### Maximum zone-centre phonon frequency without LO shift, minimum optical phonon frequency and density of states near the Fermi level of crystals that contain yttrium

Below are maximum zone-centre phonon frequency without LO shift, minimum optical phonon frequency and density of states near the Fermi level of 15 crystals that contain yttrium, calculated with LDA using GPAW 26.7.0.

```
crystal         structure  max. phonon at Γ, no LO shift (cm⁻¹)  min. optical phonon at Γ (cm⁻¹)  DOS within 0.2 eV of the Fermi level (states/eV per atom)
YAlRh3   cubic perovskite                                536.67                          −110.87                                                        0.9
YZnPb        half-Heusler                                183.01                           123.30                                                        0.6
YCdPb        half-Heusler                                158.79                           105.21                                                        0.6
KYAl8                C2/m                                407.00                            87.31                                                        0.3
YGe                  Cmcm                                217.39                           110.55                                                        0.5
YAg3C               Pm-3m                                434.40                           −51.94                                                        0.7
YPt2Sn            Heusler                                178.75                            41.25                                                        0.5
YCu5               P6/mmm                                295.20                            47.92                                                        0.5
YPb3           Cu3Au type                                128.14                            69.10                                                        0.5
YGaPb        half-Heusler                                165.58                           105.07                                                        0.7
YGa2               P6/mmm                                282.12                            21.41                                                        0.4
Y3PbC               Pm-3m                                422.24                            91.77                                                        0.4
YAu2               I4/mmm                                178.22                            84.68                                                        0.4
YAg2Sn            Heusler                                161.07                            96.97                                                        0.3
YB2                P6/mmm                                637.07                           360.85                                                        0.3
```

The highest maximum zone-centre phonon frequency without LO shift belongs to YB2 (637.07 cm⁻¹) and the lowest to YPb3 (128.14 cm⁻¹). The maximum zone-centre phonon frequency without LO shift says little about the minimum optical phonon frequency here.

The negative values here mark imaginary phonon frequencies, and those mean the structure isn't stable in this form.